For 18 crystals of space group Fmmm we calculated the formation energies with PBEsol in GPAW, and the results are gathered in the table below. Unlike the other columns, the mean atomic mass comes straight from the formula rather than from the calculations.

```
crystal        formation energy (eV/atom)  mean atomic mass (u)
Pt6Si2Ge                          −0.6117                   144
Mn2Au                              0.1783                   102
AlTlCu                             0.1255                    98
Hf3TiSi2Ge2                       −0.5182                    98
GaTlSeS                           −0.5643                    96
Y3InAs2Br6                        −1.2863                    84
ScCoSn                            −0.3418                    74
TaAl2Co                           −0.0872                    73
AlInCu                            −0.0376                    68
CdCuSi                             0.1632                    68
Cs3KPd2Cl8                        −1.4558                    67
BaAl2Ga2                          −0.3524                    66
AlGaCu                            −0.1313                    53
Mn4Al8Co2CuAu                     −0.3195                    51
CoNiB                             −0.3129                    43
VMnB                              −0.5204                    39
SnSiO4                            −1.9614                    35
Rb2K2AlGa3H16                     −0.0615                    21
```

Of all the crystals in the table, Mn2Au has the highest formation energy at 0.1783 eV/atom, while SnSiO4 has the lowest at −1.9614 eV/atom. No clear trend links the formation energy to the mean atomic mass in the data shown here. Hf3TiSi2Ge2 and VMnB have nearly the same formation energy, −0.5182 eV/atom and −0.5204 eV/atom, yet their mean atomic mass differs clearly, at 98 u and 39 u.